Crystals that contain caesium: band gap and mean nearest-neighbour distance

We calculated the band gap and mean nearest-neighbour distance of 10 crystals that contain caesium with AM05, using VASP, and the results are listed below.

| crystal | structure | band gap (eV) | mean nearest-neighbour distance (Å) |
|---|---|---|---|
| CsO2 | I4/mmm | 0.000 | 1.8756 |
| Cs2WCl6 | Fm-3m | 0.000 | 2.6613 |
| CsYCdN2 | P-4m2 | 0.295 | 2.4987 |
| CsLiSO | P3m1 | 1.026 | 2.1496 |
| Cs2PbO3 | Cmcm | 1.555 | 2.4007 |
| Cs2TiCl6 | Fm-3m | 2.269 | 2.6517 |
| CsSnBr3 | Pnma | 2.317 | 3.0562 |
| Cs4Sn4Br5Cl7 | Pm | 2.562 | 2.9469 |
| Cs2SnCl6 | Fm-3m | 2.835 | 2.7486 |
| Cs2HfCl6 | Fm-3m | 4.249 | 2.7400 |

The mean band gap is 2.383 eV for the 5 crystals that contain chlorine and 1.039 eV for all others. Crystals with a larger band gap tend to have a larger mean nearest-neighbour distance as well, though not in every case. The tendency does not hold for Cs2PbO3 and Cs2WCl6. The band gap of Cs2PbO3 is 1.555 eV and that of Cs2WCl6 is 0.000 eV, but the mean nearest-neighbour distance of Cs2PbO3 (2.4007 Å) is smaller than that of Cs2WCl6 (2.6613 Å). Likewise, Cs2HfCl6 and CsSnBr3 do not follow the pattern. Although the band gap of Cs2HfCl6 (4.249 eV) is larger than that of CsSnBr3 (2.317 eV), the mean nearest-neighbour distance of Cs2HfCl6 (2.7400 Å) is smaller than that of CsSnBr3 (3.0562 Å).

With AM05, calculated band gaps tend to come out smaller than measured ones.